**Formation energy, elastic constant C11 and elastic constant C33 for crystals of space group P-6m2**

The table below lists the formation energy, elastic constant C11 and elastic constant C33 of 16 crystals of space group P-6m2, calculated with MACE-MPA-0 in MACE.

| crystal | formation energy (eV/atom) | C11 (GPa) | C33 (GPa) |
|---|---|---|---|
| Ge3C | 0.5121 | 88.89 | 133 |
| IrRu7 | -0.0078 | 691.01 | 637 |
| HfTaWC | -0.2455 | 195.64 | 270 |
| Mn2TeSe | -0.2634 | 77.52 | 72 |
| Ca3TiAs2C | -0.3574 | 20.34 | 83 |
| Pd4Bi3Sb | -0.3582 | 112.64 | 120 |
| TbInAs | -0.4808 | 50.39 | 95 |
| BaCaZn2Ge2 | -0.4965 | 99.28 | 49 |
| BaLaZn2Ge2 | -0.6034 | 101.18 | 76 |
| Ta2P3 | -0.6796 | 201.51 | 363 |
| NdGaGe | -0.7101 | 127.40 | 128 |
| Nb3CN2 | -0.7354 | 528.93 | 622 |
| Ti4CrAlN2 | -0.9905 | 287.76 | 277 |
| Y2Te2Se | -1.4079 | 68.01 | 113 |
| MgIn2GeO6 | -1.8352 | 211.16 | 165 |
| Cs3ICl2 | -1.8987 | 17.82 | 27 |

At 691.01 GPa, the elastic constant C11 of IrRu7 is the highest in the table, while Cs3ICl2 has the lowest, 17.82 GPa. Where the elastic constant C11 is higher, the elastic constant C33 is in most cases higher too.

One case against the tendency: BaCaZn2Ge2, with a higher elastic constant C11 than TbInAs (99.28 GPa against 50.39 GPa), has an elastic constant C33 of 49 GPa, which is lower than the 95 GPa of TbInAs. An exception of the same kind is BaLaZn2Ge2 compared with Y2Te2Se. Here BaLaZn2Ge2 has the higher elastic constant C11 (101.18 GPa against 68.01 GPa for Y2Te2Se), and its elastic constant C33 is nevertheless lower (76 GPa against 113 GPa).